Gap between filled and empty levels and maximum atomic spin moment for a set of point defects in crystals that contain sulfur

Calculated values of gap between filled and empty levels and maximum atomic spin moment are reported here for 8 point defects in crystals that contain sulfur. All calculations used LAK as implemented in VASP 6.6.1. Prior to these calculations, all structures had been relaxed with PBE+D3(BJ).

```
crystal     crystal structure                      defect  gap between filled and empty levels (eV)  max. spin moment of an atom (μB)
TiSn2S6                 P-3m1  Ta-doped, cell of 36 atoms                                      0.00                              0.24
MoSeS                  P6_3mc  Bi-doped, cell of 24 atoms                                      0.00                              0.29
ZrSn2Se2S4               P3m1  Nb-doped, cell of 36 atoms                                      0.00                              0.70
W2SeS3                   P3m1                       25% V                                      0.00                              0.98
Sn3SeS5                  P3m1   P-doped, cell of 36 atoms                                      0.20                              0.29
Al2SeS                  P-6m2  Br-doped, cell of 32 atoms                                      0.34                              0.06
Al4Se3S                  P3m1  Fe-doped, cell of 32 atoms                                      0.40                              3.66
Sb2SeSI2               Pmn2_1  Si-doped, cell of 24 atoms                                      0.85                              0.24
```

No clear relation between maximum atomic spin moment and gap between filled and empty levels is seen in this table.